For 9 crystals of space group C2 that contain selenium, band gap and effective electron mass were calculated with GLLB-SC, using GPAW 26.7.0. The results are collected below. Before these calculations, the structures were relaxed with PBEsol. The mean atomic mass needs no calculation, since it follows from each formula.

| crystal | mean atomic mass (u) | band gap (eV) | electron mass (mₑ) |
|---|---|---|---|
| HfTiSe2S2 | 75 | 2.47 | 1.407 |
| ZrSnSe2S2 | 72 | 2.04 | 0.639 |
| BiSbSe3 | 114 | 1.00 | 0.245 |
| CdHgSnSe2S2 | 93 | 1.78 | 0.171 |
| HfSnSe2S2 | 87 | 2.09 | 0.586 |
| MgHgSnSe2S2 | 81 | 2.52 | 0.243 |
| Sc2Cu2SeS3 | 49 | 2.66 | 0.997 |
| ZnHgSnSe2S2 | 87 | 1.84 | 0.173 |
| TeSe5 | 87 | 0.63 | 0.098 |

Crystals with larger band gaps mostly have lower mean atomic masses. The trend does not always hold. CdHgSnSe2S2 has a larger band gap than TeSe5 (1.78 eV against 0.63 eV), yet its mean atomic mass is higher: 93 u compared with 87 u. Sc2Cu2SeS3 and TeSe5 mark the two ends of the range in band gap, with 2.66 eV and 0.63 eV.